This memo covers 16 films with (11-20) faces. Their surface energy and mean nearest-neighbour distance come from PET-OMat-S calculations run in UPET and are given in the table that follows.

| crystal | crystal structure | film | surface energy (J/m²) | mean nearest-neighbour distance (Å) |
|---|---|---|---|---|
| TiAs(11-20) | P6_3/mmc | 7.2 Å | 1.3 | 2.496 |
| Al5Sb4As(11-20) | R3m | 6.4 Å | 0.6 | 2.619 |
| TiWC2(11-20) | R-3m | 9.1 Å | 2.6 | 2.108 |
| InBAsP(11-20) | P3m1 | 7.4 Å | 0.2 | 2.126 |
| LiGaTe2(11-20) | R3m | 6.5 Å | 0.2 | 2.589 |
| CuCl(11-20) | wurtzite | 3.7 Å | 0.1 | 2.216 |
| Be3CdSeS3(11-20) | R3m | 3.6 Å | 0.1 | 2.095 |
| Zn3BeSeS3(11-20) | P3m1 | 3.7 Å | 0.2 | 2.193 |
| Hf2CN(11-20) | R-3m | 4.8 Å | 3.2 | 2.223 |
| CoNiSi4(11-20) | R-3m | 7.6 Å | 1.5 | 2.309 |
| V2AlC(11-20) | P6_3/mmc | 5.8 Å | 2.8 | 2.132 |
| SnPb4S5(11-20) | R-3m | 8.4 Å | 0.2 | 2.725 |
| SiSnC2(11-20) | P6_3mc | 8.4 Å | 1.7 | 1.918 |
| SrCd2Sb2(11-20) | P-3m1 | 7.2 Å | 0.4 | 2.962 |
| NiAg(11-20) | WC type | 8.2 Å | 1.1 | 2.492 |
| NiSb(11-20) | NiAs type | 5.9 Å | 1.0 | 2.538 |

The 4 crystals that contain carbon have a mean surface energy of 2.6 J/m². The others average 0.6 J/m². Comparing the surface energy column with the mean nearest-neighbour distance column, we find no clear pattern between the two.